# Crystals of space group Pmn2_1: formation energy and band gap

Below are the formation energy and band gap of 11 crystals of space group Pmn2_1, as calculated using LDA in VASP. The mean atomic mass is not a calculated result: it follows directly from the chemical formula.

```json
[
  {"crystal": "IrBiS", "mean atomic mass (u)": 144.4, "formation energy (eV/atom)": -0.315, "band gap (eV)": 0.00},
  {"crystal": "IrSbS", "mean atomic mass (u)": 115.3, "formation energy (eV/atom)": -0.565, "band gap (eV)": 0.45},
  {"crystal": "GaInSb2", "mean atomic mass (u)": 107.0, "formation energy (eV/atom)": -0.078, "band gap (eV)": 0.00},
  {"crystal": "IrAsS", "mean atomic mass (u)": 99.7, "formation energy (eV/atom)": -0.674, "band gap (eV)": 0.86},
  {"crystal": "W3MoN4", "mean atomic mass (u)": 87.9, "formation energy (eV/atom)": -0.583, "band gap (eV)": 0.00},
  {"crystal": "IrPS", "mean atomic mass (u)": 85.1, "formation energy (eV/atom)": -0.862, "band gap (eV)": 1.14},
  {"crystal": "ZrNiGe2", "mean atomic mass (u)": 73.8, "formation energy (eV/atom)": -0.533, "band gap (eV)": 0.00},
  {"crystal": "MoSiGe", "mean atomic mass (u)": 65.6, "formation energy (eV/atom)": -0.387, "band gap (eV)": 0.00},
  {"crystal": "WSnO5", "mean atomic mass (u)": 54.6, "formation energy (eV/atom)": -2.127, "band gap (eV)": 0.59},
  {"crystal": "TaNbO5", "mean atomic mass (u)": 50.6, "formation energy (eV/atom)": -3.113, "band gap (eV)": 1.95},
  {"crystal": "SiGeO4", "mean atomic mass (u)": 27.5, "formation energy (eV/atom)": -2.605, "band gap (eV)": 3.23}
]
```

A larger band gap tends to go with a lower formation energy, although not in every case. This does not hold for every pair. IrSbS has the larger band gap (0.45 eV against 0.00 eV for W3MoN4), yet its formation energy is higher: −0.565 eV/atom against −0.583 eV/atom. In the series IrPS 1.14 eV, IrAsS 0.86 eV, IrSbS 0.45 eV, IrBiS 0.00 eV, one element is replaced by the next one down its group, and the band gap decreases every time.